### Table of volume per atom, lattice parameter c and density for crystals of space group P2_1/c that contain arsenic

The table lists the volume per atom, lattice parameter c and density of 8 crystals of space group P2_1/c that contain arsenic, calculated with MACE-MPA-0 in MACE 0.3.16. Unlike the other columns, the mean atomic mass requires no calculation beyond the formula.

```
crystal   volume per atom (Å³)   c (Å)  density (g/cm³)  mean atomic mass (u)
Sn2As2O7                17.720  7.6505              4.3                  45.4
SiAs2O7                 11.253  6.6604              4.3                  29.0
SrGa2As2                24.963  7.5223              5.0                  75.4
FeAsS                   14.398  5.7487              6.3                  54.3
FeAsSe                  15.762  5.9782              7.4                  69.9
CoAs2                   15.681  5.9926              7.4                  69.6
RhAs2                   17.941  6.1842              7.8                  84.3
TaAsO                   15.849  5.5475              9.5                  90.6
```

The lattice parameter c ranges from 5.5475 Å for TaAsO to 7.6505 Å for Sn2As2O7. Crystals with a larger lattice parameter c tend to have a lower density. An exception is RhAs2: its lattice parameter c is larger than that of FeAsS (6.1842 Å against 5.7487 Å), yet its density is higher (7.8 g/cm³ against 6.3 g/cm³).